## Crystals that contain germanium: band gap, linear thermal expansion coefficient at 300 K, shear modulus and heat capacity at 300 K

In this exercise we examine 8 crystals that contain germanium. The table reports their band gap, linear thermal expansion coefficient at 300 K, shear modulus and heat capacity at 300 K, each calculated with r2SCAN as implemented in VASP.

| crystal | band gap (eV) | linear thermal expansion at 300 K (×10⁻⁶/K) | shear modulus (GPa) | isobaric heat capacity at 300 K (J/(K·mol of atoms)) |
|---|---|---|---|---|
| SiGe3C4 (P-43m) | 2.05 | 3.12 | 168.4 | 16 |
| GeC (zinc blende) | 1.89 | 3.44 | 159.1 | 16 |
| GeO2 (Pa-3) | 1.84 | 5.63 | 173.7 | 17 |
| Si7Ge (Amm2) | 0.69 | 3.11 | 68.0 | 20 |
| Si3Ge (Fmm2) | 0.33 | 3.07 | 50.3 | 21 |
| Ni2SiGe3 (Pn-3m) | 0.00 | 12.20 | 46.0 | 24 |
| Mg2Ge (Pnma) | 0.00 | 19.46 | 29.4 | 24 |
| Mg2Ge (P4/nmm) | 0.00 | 21.92 | 33.5 | 24 |

The shear modulus is highest for GeO2, which reaches 173.7 GPa, and lowest for Mg2Ge (Pnma), which has 29.4 GPa. A general tendency may be observed here: the larger the band gap, the higher, as a rule, the shear modulus. The tendency does not hold in every case. Compare SiGe3C4 and GeO2: the former has the larger band gap (2.05 eV against 1.84 eV), but its shear modulus is lower (168.4 GPa against 173.7 GPa).